## Results for films with (11-20) faces: electron affinity, band gap and ionisation energy

For each of 9 films with (11-20) faces, the table lists the electron affinity, band gap and ionisation energy. These are computed values, obtained with RPBE as implemented in Quantum ESPRESSO. We took the crystal structures from an earlier relaxation with PBEsol.

\begin{tabular}{lrrrrr}
\hline
crystal & crystal structure & film & electron affinity (eV) & band gap (eV) & ionisation energy (eV) \\
\hline
AlSb(11-20) & wurtzite & 6.5 Å & 4.40 & 0.53 & 4.94 \\
GeTe(11-20) & – & 10 Å, Ge at the surface & 4.06 & 0.53 & 4.60 \\
AlGaPN(11-20) & P3m1 & 5.2 Å & 3.87 & 1.39 & 5.27 \\
InAlSb2(11-20) & P3m1 & 11.2 Å & 3.79 & 0.89 & 4.68 \\
AlGaAsN(11-20) & P3m1 & 7.0 Å & 3.77 & 1.00 & 4.76 \\
Ge3Pb2Te5(11-20) & – & 10 Å, Pb at the surface & 3.56 & 0.22 & 3.78 \\
Zn4CdS5(11-20) & R3m & 7.7 Å & 3.55 & 2.51 & 6.06 \\
MgZnO2(11-20) & R3m & 9.7 Å & 3.31 & 2.05 & 5.37 \\
Al2O3(11-20) & R-3 & 4.8 Å & 3.25 & 3.63 & 6.88 \\
\hline
\end{tabular}

- No crystal in the table exceeds the ionisation energy of Al2O3(11-20), which is 6.88 eV, and none falls below that of Ge3Pb2Te5(11-20), which is 3.78 eV.
- If one sorts the crystals by band gap, the ionisation energy mostly increases along with it: a larger band gap tends to come with a higher ionisation energy.
- Compare InAlSb2(11-20) with AlSb(11-20). The band gap of InAlSb2(11-20) is larger (0.89 eV against 0.53 eV), while its ionisation energy is lower (4.68 eV against 4.94 eV), contrary to the tendency.